## Calculated volume per atom, density and formation energy of crystals of space group P4/mmm that contain oxygen

For 11 crystals of space group P4/mmm that contain oxygen, the volume per atom, density and formation energy were calculated with r2SCAN using VASP, and the results are collected in the table below. Note on the mean atomic mass: it follows from the composition and is not an output of the calculations.

| crystal | volume per atom (Å³) | density (g/cm³) | mean atomic mass (u) | formation energy (eV/atom) |
|---|---|---|---|---|
| MgTiAl2O6 | 9.3 | 3.983 | 22 | -2.660 |
| TiAl2PbO6 | 10.0 | 6.749 | 41 | -2.473 |
| LaScAl2O6 | 10.1 | 5.472 | 33 | -3.439 |
| ZrAl2PbO6 | 10.2 | 7.319 | 45 | -2.817 |
| La2AlFeO6 | 11.4 | 6.629 | 46 | -3.196 |
| Ba2NbFeO6 | 13.4 | 6.416 | 52 | -2.860 |
| Hf2NbPb3O9 | 13.8 | 9.760 | 81 | -2.614 |
| Ba3Nb2SnO9 | 13.9 | 6.844 | 57 | -2.938 |
| LuTaPb2O6 | 14.3 | 10.034 | 87 | -2.484 |
| Ba4Hf5PbO15 | 14.3 | 8.748 | 76 | -3.568 |
| Ca2TaBiO6 | 15.0 | 6.285 | 57 | -2.364 |

The highest density in the table belongs to LuTaPb2O6, at 10.034 g/cm³, and the lowest to MgTiAl2O6, at 3.983 g/cm³. On the whole, the mean atomic mass tends to rise with the density.

The tendency does not hold for ZrAl2PbO6 and Ca2TaBiO6. The density is 7.319 g/cm³ for ZrAl2PbO6 and 6.285 g/cm³ for Ca2TaBiO6, while the mean atomic mass is 45 u and 57 u respectively, so the mean atomic mass of ZrAl2PbO6 is lower. Ca2TaBiO6 is the less dense of the two even though its atoms are heavier. The reason is that they take up more room, with a volume per atom of 15.0 Å³ against 10.2 Å³ for ZrAl2PbO6. For the 5 entries that contain lead, the mean density comes to 8.522 g/cm³. For all other entries it is 5.938 g/cm³.